### Films that contain gallium: calculated ionisation energy and band gap

I calculated the ionisation energy and band gap of 15 films that contain gallium with PBE+D4, using CP2K, and collect the results in the table below. For the geometries, I used structures relaxed beforehand with a different method, PBEsol.

| crystal | crystal structure | film | ionisation energy (eV) | band gap (eV) |
|---|---|---|---|---|
| GaIn4As5(11-20) | R3m | 8.5 Å | 4.8 | 1.0 |
| GaAlN2(11-20) | R3m | 6.3 Å | 5.7 | 2.1 |
| Al3Ga2SbAs4(11-20) | R3m | 6.1 Å | 5.1 | 0.2 |
| Ga2O3(100) | C2/m | 17.9 Å | 7.0 | 2.2 |
| GaN(10-10) | wurtzite | 11.0 Å | 5.6 | 1.6 |
| Ga2InSb2As(11-20) | P3m1 | 4.3 Å | 4.8 | 1.2 |
| AlGa3Sb4(010) | Cm | 10.8 Å | 4.5 | 0.5 |
| GaP(110) | zinc blende | 5.8 Å | 5.4 | 0.4 |
| GaAs(11-20) | wurtzite | 8.0 Å | 5.0 | 1.4 |
| Ga2PN(11-20) | R3m | 3.5 Å | 5.7 | 2.4 |
| GaBP2(11-20) | P3m1 | 3.5 Å | 5.7 | 1.3 |
| GaInSb2(11-20) | R3m | 4.5 Å | 4.7 | 1.0 |
| Ga2AsP(11-20) | P3m1 | 3.9 Å | 5.6 | 1.9 |
| GaAl3N4(11-20) | P3m1 | 6.3 Å | 5.9 | 2.6 |
| GaIn2As2N(100) | Imm2 | 7.7 Å | 4.9 | 0.8 |

The calculated ionisation energy is lowest for AlGa3Sb4(010), with 4.5 eV, and highest for Ga2O3(100), with 7.0 eV. I observe a general tendency for the ionisation energy to be higher in crystals whose band gap is larger, with some exceptions. An exception is Ga2InSb2As(11-20): its band gap of 1.2 eV is larger than that of GaP(110) (0.4 eV), but its ionisation energy is lower, 4.8 eV compared with 5.4 eV.